For 10 crystals of space group P3m1, mean nearest-neighbour distance and density were computed with VASP 6.6.1 at the PBE level and are collected below. Mean atomic masses follow directly from the chemical formulae and were not computed.

| crystal | mean nearest-neighbour distance (Å) | mean atomic mass (u) | density (g/cm³) |
|---|---|---|---|
| CoPd3Te2S2 | 2.5810 | 87.19 | 7.87 |
| GaTlBi2 | 2.8607 | 173.02 | 7.55 |
| Mo3GeSnC3 | 2.0960 | 64.40 | 6.78 |
| ZnPbSeS | 2.5357 | 95.90 | 5.46 |
| Si2Ge3Pb | 2.4769 | 80.21 | 5.25 |
| LiGaTeS | 2.6562 | 59.08 | 4.68 |
| Ga3In3AsP5 | 2.4612 | 65.29 | 4.50 |
| Al3Ga3SbAs5 | 2.5072 | 65.54 | 4.40 |
| AlInP2 | 2.4316 | 50.94 | 3.60 |
| Si3CO8 | 1.5073 | 18.69 | 2.02 |

In general, mean nearest-neighbour distance and mean atomic mass rise together in this set. For LiGaTeS and Si2Ge3Pb, the trend is reversed: 2.6562 Å against 2.4769 Å in mean nearest-neighbour distance, but 59.08 u against 80.21 u in mean atomic mass, so the mean atomic mass of LiGaTeS is lower. With 2.8607 Å, the mean nearest-neighbour distance of GaTlBi2 is the largest in the set. At the other end, Si3CO8 has 1.5073 Å.